Formation energy and minimum direct gap of crystals that contain indium, calculated values

For 14 crystals that contain indium, the formation energy and minimum direct gap listed here were obtained from calculations with r2SCAN, carried out in the unnamed code.

```
crystal            formation energy (eV/atom)  minimum direct gap (eV)
BaInBO3F2 (P-62c)                      -2.933                      4.9
LiInO2 (I4_1/amd)                      -1.950                      3.2
Sc3AlInN5 (R3m)                        -1.511                      2.1
Sc3In2N5 (C2/m)                        -1.254                      1.9
InAlN2 (P-3m1)                         -0.575                      1.9
AlGaInP3 (P3m1)                        -0.518                      1.5
Ga2In3P5 (Imm2)                        -0.417                      1.3
AlIn2Cu3O6 (C2/m)                      -1.617                      1.1
Sc3In2N5 (I4/mmm)                      -1.243                      1.0
YGaIn2N4 (Cm)                          -0.558                      0.9
AlIn3As2P2 (R3m)                       -0.441                      0.9
Ga2In4As3P3 (Cm)                       -0.392                      0.6
In2AsP (Cm)                            -0.383                      0.5
In6Se7 (P2_1/m)                        -0.643                      0.2
```

A tendency is apparent: the minimum direct gap is mostly smaller in those crystals where the formation energy is higher. The tendency does not hold for Ga2In3P5 and In6Se7. With a formation energy of -0.417 eV/atom, Ga2In3P5 lies above In6Se7 at -0.643 eV/atom, yet the minimum direct gap of Ga2In3P5 is larger, with 1.3 eV against 0.2 eV. The 3 crystals that contain oxygen have a mean minimum direct gap of 3.1 eV, while the remaining crystals have a mean of 1.2 eV. Of the crystals in the table, BaInBO3F2 has the largest minimum direct gap, at 4.9 eV, and In6Se7 the smallest, at 0.2 eV.

The present calculations say nothing about whether each of these crystals can be made, and a number of them remain hypothetical.